## Calculated maximum atomic spin moment and work function of films that contain phosphorus

For 9 films that contain phosphorus, the maximum atomic spin moment and work function were calculated with r2SCAN in VASP and are given in the table. Before these calculations, the structures were relaxed with PBEsol.

| crystal | crystal structure | film | max. spin moment of an atom (μB) | work function (eV) |
|---|---|---|---|---|
| SrMn2P2(11-20) | P-3m1 | 5.7 Å | 3.12 | 3.015 |
| CaMn2P2(11-20) | P-3m1 | 3.7 Å | 3.21 | 3.403 |
| EuZn2AsP(11-20) | P3m1 | 6.1 Å | 6.58 | 3.407 |
| CaCo2P2(100) | I4/mmm | 5.7 Å | 0.00 | 4.051 |
| LaCo2P2(101) | I4/mmm | 7.1 Å | 0.03 | 4.186 |
| SrCo2P2(101) | I4/mmm | 10.6 Å | 0.23 | 4.430 |
| Fe3NiP2(100) | Pmn2_1 | 3.5 Å | 2.63 | 4.501 |
| Mn3Sb2P(10-10) | – | 10 Å, P at the surface | 3.69 | 4.720 |
| MnP(001) | Pnma | 11.6 Å | 2.51 | 4.950 |

No clear trend links the maximum atomic spin moment to the work function here. Of all entries, EuZn2AsP(11-20) has the largest maximum atomic spin moment (6.58 μB) and CaCo2P2(100) the smallest maximum atomic spin moment (0.00 μB). Averaged over the 3 crystals that contain cobalt, the maximum atomic spin moment is 0.09 μB. The remaining crystals average 3.62 μB.